# Computed volume per atom, band gap and density for crystals of space group Pmn2_1 that contain nitrogen

Calculations with PBEsol in VASP supply the volume per atom, band gap and density of 8 crystals of space group Pmn2_1 that contain nitrogen, which the following table sets side by side. The formula alone fixes the mean atomic mass, so this column is not a computed result. Band gaps from PBEsol usually come out smaller than measured ones.

| crystal | volume per atom (Å³) | mean atomic mass (u) | band gap (eV) | density (g/cm³) |
|---|---|---|---|---|
| ScBN2 | 8.65 | 20.9 | 0.7 | 4.022 |
| ScAlN2 | 11.63 | 25.0 | 1.2 | 3.567 |
| ScGaN2 | 12.63 | 35.7 | 2.8 | 4.689 |
| ScInN2 | 14.83 | 46.9 | 1.5 | 5.257 |
| Ga2AsN | 16.27 | 57.1 | 0.0 | 5.828 |
| In2PN | 19.83 | 68.7 | 0.0 | 5.748 |
| HfTaCN | 11.53 | 96.4 | 0.0 | 13.876 |
| HfTaN | 13.89 | 124.5 | 0.0 | 14.877 |

Moving one element down its group does not shift the band gap in a single direction: ScBN2 0.7 eV, ScAlN2 1.2 eV, ScGaN2 2.8 eV, ScInN2 1.5 eV. The table shows an opposing tendency: a larger band gap usually goes with a lower density. Compare ScGaN2 with ScAlN2. The band gap is larger for ScGaN2, 2.8 eV against 1.2 eV, and still the density of ScGaN2 is higher: 4.689 g/cm³ against 3.567 g/cm³. On average, the band gap comes to 1.5 eV for the 4 crystals that contain scandium and to 0.0 eV for the rest.